# Crystals of space group Cm: mean nearest-neighbour distance and density

Below are the mean nearest-neighbour distance and density for 9 crystals of space group Cm, calculated with rVV10 as implemented in the unnamed code.

```
crystal,mean nearest-neighbour distance (Å),density (g/cm³)
Al2B4AsN5,1.5680,2.59
Ga2B4AsN5,1.5795,3.37
In2B4AsN5,1.6317,3.85
Al2AsI,2.5714,3.62
In2TeSe,2.7567,5.32
GeSb2Te3S,2.9531,5.66
Sn3Pb3Te3SeS2,3.0074,6.70
GeSnSb4Te8,3.0366,6.00
Bi2Te2Se,3.0716,7.21
```

- Crystals with a larger mean nearest-neighbour distance tend to have a higher density as well, though the trend is not strict.
- One pair that goes against the trend is Al2AsI and In2B4AsN5. The mean nearest-neighbour distance is 2.5714 Å for Al2AsI and 1.6317 Å for In2B4AsN5, while the density is 3.62 g/cm³ and 3.85 g/cm³, so the density of Al2AsI is lower despite its larger mean nearest-neighbour distance.
- The density spans from 2.59 g/cm³ for Al2B4AsN5 up to 7.21 g/cm³ for Bi2Te2Se.
- In the sequence Al2B4AsN5 2.59 g/cm³, Ga2B4AsN5 3.37 g/cm³, In2B4AsN5 3.85 g/cm³, each step down the group gives a larger value of the density.
- Taking only the 5 crystals that contain tellurium, the average density is 6.18 g/cm³, compared with 3.36 g/cm³ for those that do not.